## Crystals of space group C2/m, with calculated Poisson's ratio and volume per atom

This entry recorded the Poisson's ratio and volume per atom of 10 crystals of space group C2/m. All values were calculated at the EAM level with LAMMPS 22 Jul 2025.

\begin{tabular}{lrr}
\hline
crystal & Poisson's ratio & volume per atom (Å³) \\
\hline
Mg2Ag5 & 0.392 & 18.3 \\
Al5Ag & 0.364 & 16.6 \\
Ta2WMo2 & 0.315 & 16.5 \\
TiW4 & 0.280 & 16.2 \\
W6Mo & 0.282 & 15.9 \\
CoCuAu2 & 0.380 & 14.4 \\
Al3Cu4 & 0.336 & 12.8 \\
Co2Cu4Ag & 0.382 & 12.7 \\
Ni12Pd2Pt & 0.332 & 11.8 \\
FeCo4 & 0.357 & 11.2 \\
\hline
\end{tabular}

The largest volume per atom was calculated for Mg2Ag5, at 18.3 Å³, and the smallest volume per atom for FeCo4, at 11.2 Å³. Between the volume per atom and the Poisson's ratio, the table revealed no consistent tendency. Averaged over the 3 crystals that contain cobalt, the volume per atom was 12.8 Å³, and over the rest 15.4 Å³.